# Computed values: elastic constant C12, shear modulus and lattice parameter a of crystals with the cubic Laves structure

The table lists 10 crystals with the cubic Laves structure with their elastic constant C12, shear modulus and lattice parameter a. All values were calculated with PET-MAD-S 1.6 in UPET.

| crystal | C12 (GPa) | shear modulus (GPa) | a (Å) |
|---|---|---|---|
| Au2Bi | 105 | 18.23 | 8.0383 |
| LaMg2 | 18 | 19.38 | 8.7587 |
| CdPd2 | 112 | 27.34 | 7.4394 |
| NaAu2 | 62 | 27.58 | 7.8687 |
| SrPd2 | 77 | 29.24 | 7.8571 |
| LaRh2 | 117 | 43.44 | 7.6672 |
| SrPt2 | 85 | 63.92 | 7.8243 |
| YPt2 | 117 | 70.94 | 7.6385 |
| NbZn2 | 70 | 73.79 | 7.0816 |
| ZrAl2 | 38 | 99.18 | 7.4775 |

Compare the lattice parameter a with the shear modulus. In most cases the crystal whose lattice parameter a is larger has the lower shear modulus. SrPt2 is an exception. Its lattice parameter a is larger than that of CdPd2 (7.8243 Å against 7.4394 Å). Yet its shear modulus is higher: 63.92 GPa against 27.34 GPa.